Density and mean nearest-neighbour distance of crystals of four elements

For 13 crystals of four elements we have calculated the density and mean nearest-neighbour distance with r2SCAN, and the runs were done in the unnamed code. The results are tabulated below.

| crystal | density (g/cm³) | mean nearest-neighbour distance (Å) |
|---|---|---|
| BaSrCo4O6 (C2/m) | 5.5 | 1.98 |
| ZrHf2SnO8 (Pmm2) | 8.5 | 2.05 |
| BaSrTi2O6 (P4mm) | 5.6 | 2.08 |
| Gd3YCu2O8 (Amm2) | 7.7 | 2.12 |
| GaB5Sb2As4 (Cm) | 5.6 | 2.14 |
| Hf3Ta3Al2C4 (P3m1) | 11.5 | 2.34 |
| RbCuAgBr4 (P4_2/mmc) | 3.9 | 2.62 |
| LaZnAuAs2 (P3m1) | 8.0 | 2.67 |
| CsTlSnCl6 (F-43m) | 4.1 | 2.71 |
| K2InAgCl6 (Fm-3m) | 3.1 | 2.76 |
| NaScBi2Sb2 (Amm2) | 7.2 | 3.12 |
| Ba10Al10InSb (Pmm2) | 4.3 | 3.18 |
| Ac4CdHgGe2 (R-3m) | 9.0 | 3.43 |

Density and mean nearest-neighbour distance do not appear to be connected in any clear way across these crystals. The largest mean nearest-neighbour distance in the table belongs to Ac4CdHgGe2 (3.43 Å), and the smallest to BaSrCo4O6 (1.98 Å).

Whether every crystal here can actually be made is not something these calculations tell us. Some are known only on paper.